Computed density, formation energy and mean nearest-neighbour distance of crystals of space group Pnma

Listed are 12 crystals of space group Pnma with their density, formation energy and mean nearest-neighbour distance, as calculated in SIESTA 5.4.2 with PBEsol. Mean atomic masses were taken from the formulas and were not a result of the calculations.

| crystal | mean atomic mass (u) | density (g/cm³) | formation energy (eV/atom) | mean nearest-neighbour distance (Å) |
|---|---|---|---|---|
| HfIn | 146.66 | 11.0 | −0.03 | 2.8351 |
| Ca2Cu | 47.90 | 2.8 | −0.04 | 2.8029 |
| LaCu | 101.23 | 7.2 | −0.10 | 2.7708 |
| CuAsS | 56.84 | 4.9 | −0.14 | 2.2806 |
| CoGe | 65.78 | 8.5 | −0.22 | 2.3285 |
| ZrIn | 103.02 | 7.5 | −0.23 | 2.8653 |
| YNi | 73.80 | 6.4 | −0.40 | 2.6508 |
| PtGe | 133.86 | 13.6 | −0.45 | 2.5056 |
| PdGe | 89.53 | 9.3 | −0.47 | 2.5014 |
| CrP | 41.48 | 5.8 | −0.63 | 2.2868 |
| YPt | 141.99 | 11.0 | −1.24 | 2.8570 |
| NaMgF3 | 20.86 | 3.0 | −3.36 | 2.0601 |

- Of the crystals listed, ZrIn had the largest mean nearest-neighbour distance, 2.8653 Å, and NaMgF3 the smallest mean nearest-neighbour distance, 2.0601 Å.
- A tendency showed between mean nearest-neighbour distance and mean atomic mass: the two mostly rose together.
- The comparison of Ca2Cu with PdGe ran the other way. With 2.8029 Å against 2.5014 Å, Ca2Cu had the larger mean nearest-neighbour distance, yet its mean atomic mass of 47.90 u was lower than the 89.53 u of PdGe.
- The mean nearest-neighbour distance was almost equal for Ca2Cu and LaCu, at 2.8029 Å and 2.7708 Å, while the mean atomic mass differed clearly, at 47.90 u and 101.23 u.